Calculations with PBEsol in GPAW 26.7.0 provide the band gap and formation energy of the 10 crystals of space group C2/m that contain oxygen compiled below. The mean atomic mass requires no calculation, since it is fixed by the chemical formula.

| crystal | band gap (eV) | formation energy (eV/atom) | mean atomic mass (u) |
|---|---|---|---|
| NaVO2 | 0.000 | −2.09 | 26.48 |
| Ca2Mn3O8 | 0.834 | −2.22 | 28.69 |
| TiMoN2O2 | 1.500 | −1.57 | 33.97 |
| Mn3Cd2O8 | 0.663 | −1.55 | 39.82 |
| Mo2S3O3 | 0.000 | −0.97 | 42.01 |
| Zn2Sn3O8 | 1.404 | −1.58 | 47.30 |
| Hf2Zn2GeO8 | 2.623 | −2.34 | 52.95 |
| Rb2TeO3 | 3.541 | −1.53 | 57.76 |
| ZrHf2SnO8 | 2.423 | −3.00 | 57.91 |
| LaLuO3 | 3.758 | −3.45 | 72.38 |

A higher mean atomic mass generally goes with a larger band gap in this set. Mo2S3O3 and Ca2Mn3O8 run counter to this trend. The mean atomic mass is 42.01 u for Mo2S3O3 and 28.69 u for Ca2Mn3O8, whereas the band gap is 0.000 eV and 0.834 eV, so that the band gap of Mo2S3O3 is smaller despite its higher mean atomic mass.

The calculations say nothing about whether all of these crystals can be made, and some of them exist only on paper.